**Crystals that contain lead: calculated band gaps**

Listed here are 7 crystals that contain lead together with their band gaps, as calculated in FLEUR at the WC level. These calculations start from structures that had already been relaxed with PBE+D3(BJ). The mean atomic mass given for each crystal follows from its formula alone.

```
crystal,mean atomic mass (u),band gap (eV)
Mg2PbI3Br3 (Pm),97,2.283
Mg2PbI6 (R3m),113,2.388
BePbN2 (P-6m2),61,0.000
HgPbSeS (P-6m2),130,0.000
Mg2PbBr6 (R3m),82,2.637
CdPbSeS (P-6m2),108,0.000
PbO (Pbcm),112,1.966
```

Among the 3 crystals that contain magnesium, the band gap averages 2.436 eV. Among the remaining crystals it averages 0.491 eV. No clear trend links the mean atomic mass to the band gap among these crystals.